PET-OMat-S+D3(BJ) calculations in UPET 0.3.1 gave the density and mean nearest-neighbour distance listed here for 10 crystals of space group I-4m2 that contain phosphorus.

```
crystal     density (g/cm³)  mean nearest-neighbour distance (Å)
Al6GaP7                 2.6                               2.3596
Al2Ga3P5                3.4                               2.3582
AlGa2P3                 3.6                               2.3573
GaIn2As2P               5.2                               2.5210
Al2InAs2P               4.1                               2.4519
Al2InP3                 3.3                               2.3950
GaIn2P3                 4.6                               2.4641
Cs5SrCaP3               3.9                               3.4205
AlGa2In2P5              4.1                               2.4052
AlIn2As2P               4.7                               2.5131
```

At the top of the range in mean nearest-neighbour distance stood Cs5SrCaP3 with 3.4205 Å, and at the bottom AlGa2P3 with 2.3573 Å. In most pairs of crystals, the one with the higher density also had the larger mean nearest-neighbour distance. GaIn2P3 and Cs5SrCaP3 did not fit the tendency. GaIn2P3 had the higher density, 4.6 g/cm³ against 3.9 g/cm³, and still the smaller mean nearest-neighbour distance, 2.4641 Å against 3.4205 Å.